## Crystals of the WC type: Fermi velocity and density of states near the Fermi level

Here are 8 crystals of the WC type. The columns show Fermi velocity and density of states near the Fermi level. These are calculated values. The method is PBEsol, and the program is FLEUR MaX-R8.1. These calculations used fixed structures. They had been relaxed earlier with PBE. The mean atomic mass is not a calculated result. It follows from the formula.

\begin{tabular}{lrrr}
\hline
crystal & mean atomic mass (u) & mean Fermi velocity (×10⁵ m/s) & DOS within 0.2 eV of the Fermi level (states/eV per atom) \\
\hline
AlNi & 43 & 6.23 & 0.4 \\
MoP & 63 & 6.02 & 0.4 \\
MoSb & 109 & 5.02 & 0.5 \\
HfGa & 124 & 3.95 & 1.1 \\
LiHf & 93 & 3.65 & 1.1 \\
CoRh & 81 & 3.47 & 1.1 \\
LuHf & 177 & 2.77 & 1.3 \\
CuRh & 83 & 2.81 & 1.4 \\
\hline
\end{tabular}

Compare the density of states near the Fermi level with the Fermi velocity. Crystals with a higher density of states near the Fermi level mostly have a lower Fermi velocity. This is a tendency, not a rule. An exception is CuRh compared with LuHf. Its density of states near the Fermi level is higher: 1.4 states/eV per atom versus 1.3 states/eV per atom. Its Fermi velocity is higher: 2.81 ×10⁵ m/s versus 2.77 ×10⁵ m/s. Split the table into two groups. The 3 crystals that contain hafnium have a mean Fermi velocity of 3.46 ×10⁵ m/s. The rest average 4.71 ×10⁵ m/s. Among these crystals, AlNi has the highest Fermi velocity. LuHf has the lowest one.